Table of minimum direct gap and electronic permittivity for crystals of three elements

The table below gives the minimum direct gap and electronic permittivity of 7 crystals of three elements, calculated with LDA in Quantum ESPRESSO. Each structure had first been relaxed with r2SCAN. The mean atomic mass requires no calculation, being determined by the formula.

| crystal | structure | minimum direct gap (eV) | mean atomic mass (u) | electronic relative permittivity |
|---|---|---|---|---|
| AlPO4 | I-4 | 5.7 | 20 | 2.166 |
| Li2HfF6 | P-31m | 7.7 | 34 | 2.328 |
| Sr2TiO4 | I4/mmm | 2.1 | 41 | 5.034 |
| KTaO3 | cubic perovskite | 2.7 | 54 | 5.524 |
| KTaO3 | R-3 | 4.7 | 54 | 3.572 |
| Ba2SrO3 | Cmcm | 2.6 | 68 | 4.456 |
| SnPbO3 | R3m | 2.1 | 75 | 5.800 |

Where the electronic permittivity is higher, the minimum direct gap is generally smaller. The tendency does not hold for Li2HfF6 and AlPO4. Here the crystal with the higher electronic permittivity, Li2HfF6 (2.328 against 2.166), has the larger minimum direct gap (7.7 eV against 5.7 eV). The values of electronic permittivity span the interval between AlPO4, with 2.166, and SnPbO3, with 5.800.